Crystals that contain tantalum and their computed formation energy and elastic constant C11

This table covers 6 crystals that contain tantalum. The columns give formation energy and elastic constant C11, calculated with PET-OMat-S using UPET. The mean atomic mass is not a result of the calculations. It follows from the formula.

| crystal | structure | mean atomic mass (u) | formation energy (eV/atom) | C11 (GPa) |
|---|---|---|---|---|
| TaCr4C5 | R-3m | 44.9 | 0.020 | 394.8 |
| Ti2Ta2VN5 | I4mm | 57.9 | −1.318 | 483.2 |
| TaNb3Co12 | P4/mmm | 72.9 | −0.174 | 299.1 |
| TaNbW2CN3 | P4mm | 86.9 | −0.448 | 544.1 |
| Ta2Ge2SnC | I-4m2 | 106.3 | 0.246 | 88.0 |
| TaAg4W3 | Im-3m | 145.5 | 1.028 | 80.3 |

The formation energy and the elastic constant C11 tend to move in opposite directions. The tendency does not hold for TaCr4C5 and TaNb3Co12. TaCr4C5 has a higher formation energy (0.020 eV/atom vs. −0.174 eV/atom). Its elastic constant C11 is nonetheless higher (394.8 GPa vs. 299.1 GPa). TaNbW2CN3 has the highest elastic constant C11 in the table, at 544.1 GPa. TaAg4W3 has the lowest, at 80.3 GPa.